### Band gaps in crystals of space group I4_1/amd

The band gaps of 11 crystals of space group I4_1/amd follow. They were calculated with ABINIT 10.8.3, using PBE. The geometries come from an earlier relaxation with PBEsol. The mean atomic mass is taken directly from the formula.

| crystal | band gap (eV) | mean atomic mass (u) |
|---|---|---|
| SiO2 | 6.15 | 20.03 |
| TiO2 | 2.13 | 26.62 |
| ZrSiO4 | 4.76 | 30.55 |
| YVO4 | 2.97 | 33.97 |
| CaZnO2 | 2.59 | 34.36 |
| RuO2 | 0.00 | 44.36 |
| ScInN2 | 1.57 | 46.95 |
| LuVO4 | 2.96 | 48.32 |
| SnO2 | 1.57 | 50.24 |
| SrCl2 | 5.58 | 52.84 |
| HfO2 | 4.56 | 70.16 |

The band gap is largest for SiO2, 6.15 eV, and smallest for RuO2, 0.00 eV. The mean atomic mass does not predict the band gap here. No clear tendency is visible.